Screening crystals that contain oxygen by band gaps

This screening covered 10 crystals that contain oxygen. Their band gaps were computed with r2SCAN+rVV10 in VASP 6.6.1 and are collected in the table. The crystal structures used here had been relaxed beforehand with PBEsol. Unlike the other columns, the mean atomic mass comes from the formula alone, not from the calculations.

| crystal | band gap (eV) | mean atomic mass (u) |
|---|---|---|
| ZrHfO4 (I4_1/a) | 4.8 | 55.62 |
| Nb2O5 (Pmmn) | 2.6 | 37.97 |
| V2O5 (Pmmn) | 2.0 | 25.98 |
| Zr2SiGeO8 (Pmmm) | 2.0 | 34.26 |
| AlInCu2O4 (C2/m) | 1.2 | 41.61 |
| WTeO6 (P4/mmm) | 0.9 | 50.93 |
| HfVO4 (Pmn2_1) | 0.2 | 48.90 |
| Zr2NbO6 (I4/mmm) | 0.0 | 41.26 |
| La3Al2RuO9 (Cmmm) | 0.0 | 47.72 |
| Zn2CuO3 (Cm) | 0.0 | 40.38 |

Set against the mean atomic mass, the band gap of these crystals shows no evident trend. Calculations of this kind do not show whether all of these crystals can be made, and some of them exist only on paper.